### Fluorine vacancies, calculated gap between filled and empty levels and defect formation energy

Below are calculated values of the gap between filled and empty levels and defect formation energy for 9 fluorine vacancies. The method throughout was r2SCAN, run in VASP 6.6.1.

| crystal | crystal structure | defect | gap between filled and empty levels (eV) | defect formation energy (eV) |
|---|---|---|---|---|
| NaAuF4 | I4/mcm | F vacancy, cell of 23 atoms | 1.29 | 3.17 |
| RbCdF3 | cubic perovskite | F vacancy, cell of 39 atoms | 0.31 | 5.41 |
| CuGeF6 | P-1 | F vacancy (site 2 of 3), cell of 31 atoms | 0.00 | 3.77 |
| RbCaF3 | cubic perovskite | F vacancy, cell of 39 atoms | 1.07 | 6.80 |
| ZnF2 | P4_2/mnm | F vacancy, cell of 23 atoms | 0.00 | 5.91 |
| RbNaF2 | R-3m | F vacancy, cell of 27 atoms | 0.43 | 6.67 |
| AgAuF4 | I4/mcm | F vacancy, cell of 23 atoms | 0.42 | 3.04 |
| CaCrF4 | I4/mcm | F vacancy, cell of 23 atoms | 1.32 | 6.10 |
| K2GeF6 | P-3m1 | F vacancy, cell of 26 atoms | 1.57 | 5.31 |

In this table there is no clear relation between gap between filled and empty levels and defect formation energy. Neutral defects throughout. The energies assume atoms are exchanged with the pure elements.